### A survey of band gap, effective electron mass and effective hole mass in crystals of space group R3m

The 7 crystals of space group R3m in the table below are compared by their band gap, effective electron mass and effective hole mass. Every entry is a calculated value, obtained with LAK as implemented in VASP 6.6.1. The crystal structures used here had previously been relaxed with PBE.

\begin{tabular}{lrrr}
\hline
crystal & band gap (eV) & electron mass (mₑ) & hole mass (mₑ) \\
\hline
TiSiC2 & 1.704 & 0.71 & 1.429 \\
Al3Ga2AsP4 & 1.867 & 0.39 & 0.301 \\
Al4InN5 & 1.948 & 0.36 & 0.804 \\
Al2In2AsP3 & 2.086 & 0.32 & 0.290 \\
Mg2Zn3O5 & 2.036 & 0.27 & 0.985 \\
Mg2Zn3Se5 & 2.446 & 0.17 & 0.460 \\
Ga4InN5 & 1.200 & 0.15 & 0.530 \\
\hline
\end{tabular}

Among these crystals, TiSiC2 has the largest effective electron mass, at 0.71 mₑ, and Ga4InN5 the smallest, at 0.15 mₑ. Within this set, band gap and effective electron mass vary without an evident link.